Table of ionisation energy, band gap and surface energy for films with (110) faces

The following table holds calculated values. It gives the ionisation energy, band gap and surface energy for 8 films with (110) faces. The calculations used r2SCAN in VASP 6.6.1.

| crystal | crystal structure | film | ionisation energy (eV) | band gap (eV) | surface energy (J/m²) |
|---|---|---|---|---|---|
| Sr2HfSiO6(110) | Fm-3m | 8.2 Å | 5.311 | 1.58 | 2.6 |
| Cs2SiF6(110) | Fm-3m | 12.5 Å | 8.176 | 7.48 | 0.2 |
| MgSe(110) | zinc blende | 4.2 Å | 6.716 | 3.71 | 0.5 |
| Ba2MgSO6(110) | Fm-3m | 8.2 Å | 5.167 | 1.63 | 1.1 |
| SiO2(110) | rutile | 8.9 Å | 8.085 | 4.39 | 1.5 |
| SrSe(110) | rock salt | 8.8 Å | 4.366 | 2.46 | 0.8 |
| ZrCoSb(110) | half-Heusler | 4.3 Å | 3.892 | 0.27 | 1.7 |
| AlInP2(110) | I-42d | 6.0 Å | 5.682 | 1.03 | 0.9 |

Cs2SiF6(110) has the largest band gap in the table, at 7.48 eV. ZrCoSb(110) has the smallest, at 0.27 eV. Crystals with a larger band gap mostly have a higher ionisation energy as well. SrSe(110) and AlInP2(110) form an exception. SrSe(110) has the larger band gap of the two, with 2.46 eV against 1.03 eV. Its ionisation energy, however, is lower, with 4.366 eV against 5.682 eV. The mean band gap is 4.48 eV for the 3 crystals that contain silicon. It is 1.82 eV for all other crystals.